We calculated the defect formation energy, maximum shift of a host atom and outward shift of the neighbours of 14 point defects in crystals that contain barium with SevenNet-0 in SevenNet 0.13.0. The table gives the values.

\begin{tabular}{lrrrrr}
\hline
crystal & crystal structure & defect & defect formation energy (eV) & max. shift of a host atom (Å) & mean outward shift of neighbours (Å) \\
\hline
BaGa6Ag & P4/mmm & Ba vacancy, cell of 31 atoms & 2.5 & 0.08 & -0.05 \\
Ba3CaH8 & Pm-3m & H vacancy, cell of 47 atoms & 0.2 & 0.23 & -0.02 \\
BaAgAs & P6\_3/mmc & Ba vacancy, cell of 23 atoms & 3.1 & 0.08 & -0.01 \\
Ba2Hf7O16 & R-3 & O vacancy (site 3 of 4), cell of 24 atoms & 6.9 & 0.18 & 0.00 \\
Ba3ZrSnO7 & I4mm & O vacancy (next to 1 Sn and 1 Zr), cell of 23 atoms & 4.6 & 0.19 & 0.00 \\
Ba3Ti2TaO9 & P4/mmm & Ba vacancy (site 1 of 2), cell of 29 atoms & 3.5 & 0.20 & 0.03 \\
Ba2TiSnO6 & Amm2 & Ba vacancy, cell of 29 atoms & 8.3 & 0.15 & 0.07 \\
Ba2BiSbCl2O4 & Amm2 & O vacancy, cell of 29 atoms & 4.1 & 0.17 & 0.08 \\
BaTiO3 & Amm2 & O vacancy (next to 2 Ti), cell of 29 atoms & 5.5 & 0.22 & 0.11 \\
BaZr2PbO6 & Amm2 & O vacancy (6-fold site), cell of 29 atoms & 5.5 & 0.57 & 0.13 \\
BaYCu2O5 & P4/mmm & Cu vacancy, cell of 35 atoms & 1.8 & 0.24 & 0.15 \\
BaO2 & Immm & Ba vacancy, −1.6\% biaxial strain in the (100) plane, cell of 23 atoms & -0.2 & 0.30 & 0.16 \\
Ba2SrTi3O9 & P4mm & O vacancy (site 2 of 6), cell of 29 atoms & 4.8 & 0.38 & 0.38 \\
Ba2ZrTiO6 & Amm2 & O vacancy (next to 1 Ti), cell of 29 atoms & 5.2 & 0.42 & 0.41 \\
\hline
\end{tabular}

- In this set, the outward shift of the neighbours was largest for the O vacancy in Ba2ZrTiO6, with 0.41 Å, and smallest for the Ba vacancy in BaGa6Ag, with −0.05 Å.
- Crystals with a larger maximum shift of a host atom mostly had a larger outward shift of the neighbours as well.
- The H vacancy in Ba3CaH8 did not follow this tendency. Its maximum shift of a host atom was larger than that of the Ba vacancy in Ba2TiSnO6 (0.23 Å against 0.15 Å), yet its outward shift of the neighbours was smaller, at −0.02 Å against 0.07 Å.
- The 11 crystals that contain oxygen had a mean outward shift of the neighbours of 0.14 Å, against −0.03 Å for the remaining crystals.

Defects carried no charge in these calculations. Their energies were referenced to the pure elements, which served as the source and sink of the exchanged atoms.